**Results for crystals of space group P-3m1: densities of states near the Fermi level**

I ran LDA calculations in FLEUR MaX-R8.1 for 17 crystals of space group P-3m1, and the table gives their densities of states near the Fermi level. For the structures, I used the result of a relaxation with r2SCAN done before these runs. The mean atomic mass in the table is not a result of the calculations. It follows from the formula of each crystal.

```
crystal     mean atomic mass (u)  DOS within 0.2 eV of the Fermi level (states/eV per atom)
Co2IrSi6                   53.18                                                       0.34
TiNb2N3                    45.95                                                       0.45
Ge2SnTe2Se                 99.69                                                       0.02
Al3Cu2                     41.61                                                       0.26
In2AuSb3                  131.98                                                       0.55
FeCo2Si6                   38.02                                                       0.50
Ti3Cu2Mo                   61.11                                                       1.11
Hf2MoCN2                   82.16                                                       0.38
Y2NbTe2S                   93.00                                                       0.79
Cd2SnTe2Se                112.95                                                       0.18
Al3Pt2                     94.22                                                       0.17
BaCd2Sb2                  121.13                                                       0.05
ZrHf2CN2                   81.37                                                       0.28
Al3Ni2Ru                   49.90                                                       0.52
TiAl3Ni2                   41.03                                                       0.54
Al3Rh2                     57.35                                                       0.57
ScBP2                      29.43                                                       0.27
```

- At the top of the density of states near the Fermi level range is Ti3Cu2Mo with 1.11 states/eV per atom, and at the bottom is Ge2SnTe2Se with 0.02 states/eV per atom.
- There is no clear trend linking the density of states near the Fermi level to the mean atomic mass in these results.
- For the crystals that contain titanium, 3 in all, the mean density of states near the Fermi level comes to 0.70 states/eV per atom, against 0.35 states/eV per atom for the remaining ones.